# Density and mean nearest-neighbour distance of crystals of space group Pbam

This table covers 10 crystals of space group Pbam. The columns give density and mean nearest-neighbour distance, calculated with MACE-MPA-0 in MACE. Unlike the other values, the mean atomic mass is fixed by the formula.

```
crystal,density (g/cm³),mean atomic mass (u),mean nearest-neighbour distance (Å)
KCO2,2.278,21,1.67
Ca2Cr2O5,4.016,29,2.04
Ca2Mn2O5,4.082,30,2.03
Ca2GeO4,4.189,31,2.06
Ca2SnO4,4.617,38,2.18
Cu2SnO4,6.410,44,2.03
Cd2SiO4,6.684,45,1.97
Ca2PbO4,5.825,50,2.25
Sr2PbO4,6.570,64,2.31
Ti3Rh5,9.346,82,2.58
```

A higher mean atomic mass mostly goes with a larger mean nearest-neighbour distance. Cd2SiO4 and Ca2Cr2O5 break the trend. The mean atomic mass is higher for Cd2SiO4 (45 u) than for Ca2Cr2O5 (29 u). The mean nearest-neighbour distance is smaller for Cd2SiO4 (1.97 Å) than for Ca2Cr2O5 (2.04 Å).

Going down the group, the mean nearest-neighbour distance rises steadily: Ca2GeO4 2.06 Å, Ca2SnO4 2.18 Å, Ca2PbO4 2.25 Å. The mean nearest-neighbour distance is largest for Ti3Rh5 (2.58 Å) and smallest for KCO2 (1.67 Å).